Results for oxygen interstitials: maximum shift of a host atom and defect formation energy

The table lists the maximum shift of a host atom and defect formation energy of 10 oxygen interstitials, which we calculate with SevenNet-0 in SevenNet.

```
crystal	crystal structure	defect	max. shift of a host atom (Å)	defect formation energy (eV)
AlGaIn2O6	R3	O interstitial, cell of 41 atoms	0.71	2.080
Mg2SeS	R3m	O interstitial, cell of 33 atoms	0.59	-0.534
LiC6	P6/mmm	O interstitial, cell of 43 atoms	0.68	0.301
Si	R-3m	O interstitial, −2% biaxial strain in the (111) plane, cell of 33 atoms	0.36	-2.493
AlGa2N3	Imm2	O interstitial, cell of 31 atoms	0.52	1.499
Ga2AsN	R3m	O interstitial, cell of 29 atoms	2.97	-2.700
Bi2SeO2	I4/mmm	O interstitial, cell of 26 atoms	0.56	-0.503
Ga2CuAgSe4	I-4	O interstitial, cell of 33 atoms	0.45	-0.265
LuYTa2O8	C2	O interstitial, cell of 25 atoms	0.60	1.885
Mg2Ga3InO8	R-3m	O interstitial, cell of 29 atoms	0.83	1.871
```

The O interstitial in AlGaIn2O6 gives the highest defect formation energy, 2.080 eV. At the other end, the O interstitial in Ga2AsN gives −2.700 eV. In this table the maximum shift of a host atom and the defect formation energy show no clear relation. The 4 crystals that contain oxygen have a mean defect formation energy of 1.333 eV, and the others have one of −0.699 eV.

The defect energies refer to neutral defects, with atoms exchanged with the pure elements.